Calculated formation energy and mean nearest-neighbour distance of crystals that contain tantalum

The table lists formation energy and mean nearest-neighbour distance for 12 crystals that contain tantalum. All values were calculated with PBEsol in VASP.

```
crystal,formation energy (eV/atom),mean nearest-neighbour distance (Å)
GdTaO4 (P2/c),-3.34,1.986
TaAlGe2O6 (P4/mmm),-2.06,2.011
K3Ta3B2O12 (P-62m),-2.72,1.843
Ta7Cu6 (R-3m),0.02,2.567
TaNb3Sb2As2 (Pmm2),-0.40,2.665
TaSnC2 (P6_3mc),0.53,2.100
TaVIr2 (P4/mmm),-0.55,2.659
KLiTaNbO6 (C2),-2.65,2.031
NaTa2BiO6 (Fm-3m),-2.27,2.166
TaAl10Co (R-3),-0.14,2.674
Ta3WMo4N4 (P4mm),-0.74,2.159
Ta2Nb2CN2 (I-4m2),-0.97,2.165
```

TaAl10Co has the largest mean nearest-neighbour distance in the table, at 2.674 Å. K3Ta3B2O12 has the smallest, at 1.843 Å. A tendency is seen: as the mean nearest-neighbour distance rises, the formation energy mostly rises with it. The trend is not followed by TaVIr2 and TaSnC2. The mean nearest-neighbour distance of TaVIr2 is larger (2.659 Å, against 2.100 Å for TaSnC2), while the formation energy of TaVIr2, at −0.55 eV/atom, is lower than the 0.53 eV/atom of TaSnC2.